## Crystals that contain aluminium and their calculated transverse speed of sound and elastic constant C11

For 18 crystals that contain aluminium the table gives transverse speed of sound and elastic constant C11. The numbers were calculated with PBEsol, run in Quantum ESPRESSO 7.5.

| crystal | structure | transverse speed of sound (km/s) | C11 (GPa) |
|---|---|---|---|
| AlB2 | P6/mmm | 6.5 | 563 |
| YScAl2N4 | R3m | 5.4 | 398 |
| NbAlRu2 | P4/mmm | 3.6 | 397 |
| ZnAl2O4 | spinel | 4.7 | 291 |
| Sc2AlGa3N6 | P31m | 3.9 | 285 |
| Al2Co | CdI2 type | 3.7 | 205 |
| AlInCu2O4 | R-3m | 2.9 | 202 |
| ScAl2 | cubic Laves | 4.9 | 200 |
| Ti3Al | P6_3/mmc | 3.7 | 196 |
| Sc3Al3Ga2Ir | P-62m | 3.6 | 192 |
| ZrAlCu2 | Heusler | 2.7 | 189 |
| Y2AlInN4 | P3m1 | 2.7 | 189 |
| AlAgO2 | I-42d | 1.6 | 156 |
| ScAlAu2 | Heusler | 1.5 | 152 |
| Al2Se3 | R-3c | 3.0 | 141 |
| Al2InAsP2 | P3m1 | 3.2 | 133 |
| Al2GaSb3 | P3m1 | 2.5 | 99 |
| BaAl2Te4 | I422 | 1.8 | 38 |

AlB2 has the highest elastic constant C11 in the table, 563 GPa, while BaAl2Te4 has the lowest, 38 GPa. Sort by elastic constant C11 and the transverse speed of sound mostly climbs along, though a few crystals step out of line. NbAlRu2 breaks this: its elastic constant C11 is higher than that of ScAl2, 397 GPa against 200 GPa, yet its transverse speed of sound is lower, 3.6 km/s against 4.9 km/s. Compare ZrAlCu2 with Al2InAsP2 as well. The elastic constant C11 is higher for ZrAlCu2, 189 GPa against 133 GPa, yet the transverse speed of sound of ZrAlCu2 is lower: 2.7 km/s against 3.2 km/s for Al2InAsP2. With elastic constant C11 values of 202 GPa and 200 GPa, AlInCu2O4 and ScAl2 are close. Their transverse speeds of sound, 2.9 km/s and 4.9 km/s, are far apart.